The table below lists the elastic constant C44, shear modulus, elastic constant C12 and mean nearest-neighbour distance of 8 crystals that contain nickel, calculated with PET-OMat-S in UPET.

```
crystal,structure,C44 (GPa),shear modulus (GPa),C12 (GPa),mean nearest-neighbour distance (Å)
Mn2FeNi,P4mm,126.9,76,-21.89,2.495
MnFeCoNi5,P4/mmm,116.1,78,109.47,2.487
Ni2PdPt,P4mm,105.7,72,135.60,2.532
TiNiGe,half-Heusler,84.0,78,98.59,2.452
GdNi2Si3,P6/mmm,63.9,70,107.97,2.501
Fe2CoNi2Pt3,R3m,60.6,82,149.54,2.553
Hf3Ni4,R-3,40.0,43,134.82,2.547
Al5CoNi,R3m,29.1,34,82.63,2.563
```

At 2.563 Å, the mean nearest-neighbour distance of Al5CoNi is the largest in the table, while TiNiGe has the smallest, 2.452 Å. There is a tendency for the mean nearest-neighbour distance to be smaller where the elastic constant C44 is higher. This does not hold for Mn2FeNi and TiNiGe. The elastic constant C44 of Mn2FeNi is higher (126.9 GPa against 84.0 GPa), while its mean nearest-neighbour distance is larger (2.495 Å against 2.452 Å).